I ran PBEsol calculations in the unnamed plane-wave code for 16 point defects in crystals that contain nitrogen. The table gives the resulting maximum gap near the Fermi level and outward shift of the neighbours for each of them.

```
crystal,crystal structure,defect,max. gap near the Fermi level (eV),mean outward shift of neighbours (Å)
Mg3ZnSi4N8,P1,"N vacancy (site 2 of 8), cell of 31 atoms",1.725,0.03
ScAl2InN4,P3m1,"In-on-Sc antisite, cell of 32 atoms",1.401,0.06
YScInN3,P3m1,"Y-on-Sc antisite, cell of 24 atoms",1.065,0.06
ScGaN2,R-3m,"Ga vacancy, cell of 27 atoms",1.639,0.15
Y3Sc4GaN8,Pmmm,"Sc vacancy, cell of 31 atoms",0.496,0.21
AlGa6InN8,Pm,"N vacancy (site 8 of 8), cell of 31 atoms",1.524,-0.03
AlN,–,"Al vacancy, sheet, cell of 31 atoms",1.879,0.09
Ta3NbN4O4,Cm,"O vacancy (site 4 of 4), cell of 35 atoms",1.546,0.02
Li2SnN2,P-3m1,"Li vacancy, cell of 44 atoms",2.067,-0.08
YAl6GaIn4N12,P1,"N vacancy (site 2 of 12), cell of 23 atoms",1.663,-0.01
GaN,zinc blende,"N vacancy, cell of 31 atoms",2.411,-0.04
Sc3InN4,Cmmm,"Sc vacancy (site 1 of 2), cell of 31 atoms",0.841,0.16
Al3Ga2InN6,Pm,"N-on-Al antisite (site 3 of 3), cell of 24 atoms",0.847,0.10
MgZnSi2N4,Pc,"Si vacancy (site 1 of 2), cell of 31 atoms",2.621,0.25
GaIn3N4,R3m,"N vacancy (site 1 of 4), cell of 31 atoms",0.655,-0.07
GaInN2,P3m1,"N vacancy (site 2 of 6), cell of 35 atoms",0.370,-0.06
```

Sorting the table by outward shift of the neighbours does not bring the maximum gap near the Fermi level values into any recognizable order. The 5 crystals that contain scandium have a mean outward shift of the neighbours of 0.13 Å. For the others the mean is 0.02 Å. The largest outward shift of the neighbours in the table belongs to the Si vacancy in MgZnSi2N4 (0.25 Å), the smallest to the Li vacancy in Li2SnN2 (-0.08 Å).